## Calculated minimum direct gaps for crystals that contain yttrium

For 14 crystals that contain yttrium, we calculated the minimum direct gaps with HSE06@PBE, using GPAW 26.7.0. The results are collected in the following table. The atomic positions and cell shapes were relaxed with LDA first. The mean atomic mass is taken from the formula of each crystal rather than from the calculations.

```json
[
  {"crystal": "NaYF4 (R-3m)", "minimum direct gap (eV)": 9.3, "mean atomic mass (u)": 31.31},
  {"crystal": "YClO (P4/nmm)", "minimum direct gap (eV)": 6.4, "mean atomic mass (u)": 46.79},
  {"crystal": "LaYAl2O6 (P-3m1)", "minimum direct gap (eV)": 5.6, "mean atomic mass (u)": 37.78},
  {"crystal": "La2YNbO7 (Ama2)", "minimum direct gap (eV)": 4.9, "mean atomic mass (u)": 51.97},
  {"crystal": "YAl4GaN6 (P3m1)", "minimum direct gap (eV)": 3.9, "mean atomic mass (u)": 29.22},
  {"crystal": "Y2AlGa2InN6 (P1)", "minimum direct gap (eV)": 3.6, "mean atomic mass (u)": 45.26},
  {"crystal": "NaYAsBr (R3m)", "minimum direct gap (eV)": 2.9, "mean atomic mass (u)": 66.68},
  {"crystal": "YAlAsP (R3m)", "minimum direct gap (eV)": 2.2, "mean atomic mass (u)": 55.45},
  {"crystal": "YAlGa2P4 (Pm)", "minimum direct gap (eV)": 2.1, "mean atomic mass (u)": 47.40},
  {"crystal": "Y2InN3 (P-3m1)", "minimum direct gap (eV)": 1.9, "mean atomic mass (u)": 55.78},
  {"crystal": "YNbSiGeS8 (I-4m2)", "minimum direct gap (eV)": 1.9, "mean atomic mass (u)": 44.92},
  {"crystal": "YZn3As2P (P-6m2)", "minimum direct gap (eV)": 1.6, "mean atomic mass (u)": 66.55},
  {"crystal": "Ba2YGaTe5 (Cmc2_1)", "minimum direct gap (eV)": 0.9, "mean atomic mass (u)": 119.03},
  {"crystal": "Y3C2Br (P-3m1)", "minimum direct gap (eV)": 0.9, "mean atomic mass (u)": 61.77}
]
```

The mean atomic mass and the minimum direct gap tend to move in opposite directions: where the mean atomic mass is higher, the minimum direct gap is usually smaller. An exception: La2YNbO7 has a mean atomic mass of 51.97 u and YNbSiGeS8 one of 44.92 u, so the mean atomic mass of La2YNbO7 is higher. Even so, the minimum direct gap of La2YNbO7 (4.9 eV) is larger than that of YNbSiGeS8 (1.9 eV). If you take only the 3 crystals that contain oxygen, the mean minimum direct gap is 5.6 eV, compared with 2.8 eV for the rest.

Whether all of these crystals can be made is not something these calculations answer. A few of them are known only on paper.